### Net spin moment per atom, basal-plane product of resistivity and mean free path and basal-plane Drude plasma energy of crystals of two elements

The table gives net spin moment per atom, basal-plane product of resistivity and mean free path and basal-plane Drude plasma energy for 8 crystals of two elements, calculated with PBE in VASP.

| crystal | structure | net moment per atom (μB) | basal-plane product of resistivity and mean free path (×10⁻¹⁶ Ω m²) | basal-plane Drude plasma energy (eV) |
|---|---|---|---|---|
| CoRh | P3m1 | 0.9 | 5.28 | 6.31 |
| Co3Ir | P-6m2 | 1.3 | 6.47 | 6.10 |
| NiRh | P4/nmm | 0.3 | 4.49 | 5.97 |
| FeNi | P3m1 | 1.6 | 6.49 | 5.84 |
| NiPd | NiAs type | 0.5 | 5.78 | 5.78 |
| NiPt | I4_1/amd | 0.5 | 6.77 | 5.48 |
| TiAl | WC type | 0.0 | 6.79 | 5.00 |
| Ru2Ge3 | I4/mmm | 0.2 | 10.37 | 4.69 |

Basal-plane Drude plasma energy and net spin moment per atom tend to rise together in this table. CoRh and FeNi go against this tendency. The basal-plane Drude plasma energy of CoRh is 6.31 eV and that of FeNi is 5.84 eV, but the net spin moment per atom of CoRh, 0.9 μB, is smaller than that of FeNi, 1.6 μB. The basal-plane Drude plasma energy hardly separates FeNi (5.84 eV) from NiPd (5.78 eV). Their net spin moments per atom, 1.6 μB and 0.5 μB, are clearly apart.